The table lists 9 point defects in crystals that contain fluorine with their gap between filled and empty levels and maximum atomic spin moment. I calculated all values with PBE in GPAW 26.7.0.

<table>
<tr><th>crystal</th><th>crystal structure</th><th>defect</th><th>gap between filled and empty levels (eV)</th><th>max. spin moment of an atom (μB)</th></tr>
<tr><td>RhF3</td><td>R-3c</td><td>Rh vacancy, cell of 31 atoms</td><td>0.043</td><td>0.595</td></tr>
<tr><td>NaAuF4</td><td>I4/mcm</td><td>Sn-doped, cell of 24 atoms</td><td>0.705</td><td>0.584</td></tr>
<tr><td>KNbF6</td><td>P4_2/mcm</td><td>Mo-doped, cell of 32 atoms</td><td>0.239</td><td>0.819</td></tr>
<tr><td>BaCaF4</td><td>R-3m</td><td>Na-doped, cell of 24 atoms</td><td>0.000</td><td>0.144</td></tr>
<tr><td>Pb2BrClF2</td><td>P4mm</td><td>S-doped, cell of 24 atoms</td><td>0.468</td><td>0.420</td></tr>
<tr><td>NaBiCl2F2</td><td>P4mm</td><td>Se-doped, cell of 24 atoms</td><td>0.493</td><td>0.319</td></tr>
<tr><td>LuF3</td><td>P-3m1</td><td>Zr-doped, +1.2% biaxial strain in the (0001) plane, cell of 36 atoms</td><td>0.000</td><td>0.690</td></tr>
<tr><td>BaClF</td><td>P4/nmm</td><td>12.5% O</td><td>0.563</td><td>0.469</td></tr>
<tr><td>LiAsF6</td><td>R-3</td><td>Ru-doped, cell of 32 atoms</td><td>1.337</td><td>1.998</td></tr>
</table>

Across this table, knowing the gap between filled and empty levels says little about the maximum atomic spin moment.